Log entry: ionisation energy and mean nearest-neighbour distance of films with (11-20) faces that contain selenium

The table holds 16 films with (11-20) faces that contain selenium with their ionisation energy and mean nearest-neighbour distance, all calculated with PBEsol using VASP.

\begin{tabular}{lrrrr}
\hline
crystal & crystal structure & film & ionisation energy (eV) & mean nearest-neighbour distance (Å) \\
\hline
Mg2SeS(11-20) & R-3m & 3.8 Å & 5.361 & 2.416 \\
Zn2TeSe(11-20) & P3m1 & 8.3 Å & 5.525 & 2.446 \\
SnPbSeS(11-20) & P3m1 & 8.2 Å & 4.477 & 2.716 \\
NaBiSeS(11-20) & R3m & 6.1 Å & 4.674 & 2.691 \\
Zn3Cd2Se2S3(11-20) & R3m & 8.0 Å & 6.004 & 2.342 \\
Zn2CdSeS2(11-20) & P3m1 & 5.9 Å & 5.871 & 2.338 \\
GaAgTeSe(11-20) & P3m1 & 7.7 Å & 5.385 & 2.491 \\
CdPbSeS(11-20) & R3m & 6.1 Å & 5.191 & 2.602 \\
GeSn2Te2Se(11-20) & P3m1 & 8.5 Å & 4.615 & 2.775 \\
Cd2SeS(11-20) & R-3m & 7.8 Å & 5.115 & 2.575 \\
InAgSe2(11-20) & P3m1 & 6.4 Å & 5.346 & 2.546 \\
ZnAlAsSe(11-20) & R3m & 8.0 Å & 5.580 & 2.409 \\
CdHgTeSe(11-20) & R3m & 4.5 Å & 5.352 & 2.626 \\
Mg4TeSeS2(11-20) & P3m1 & 10.5 Å & 5.598 & 2.465 \\
MgZnSeS(11-20) & R3m & 6.0 Å & 5.900 & 2.355 \\
Ge2TeSe(11-20) & R3m & 10.1 Å & 4.807 & 2.612 \\
\hline
\end{tabular}

The mean nearest-neighbour distance and the ionisation energy tend to move in opposite directions in this table, although a few rows break the pattern. Compare CdHgTeSe(11-20) and Cd2SeS(11-20). The mean nearest-neighbour distance of CdHgTeSe(11-20) is larger (2.626 Å against 2.575 Å), and still its ionisation energy is higher (5.352 eV against 5.115 eV). There is one more case of this kind. Although the mean nearest-neighbour distance of Mg4TeSeS2(11-20) (2.465 Å) is larger than that of Mg2SeS(11-20) (2.416 Å), the ionisation energy of Mg4TeSeS2(11-20) is higher, 5.598 eV compared with 5.361 eV for Mg2SeS(11-20). The ionisation energy runs from 4.477 eV for SnPbSeS(11-20) up to 6.004 eV for Zn3Cd2Se2S3(11-20).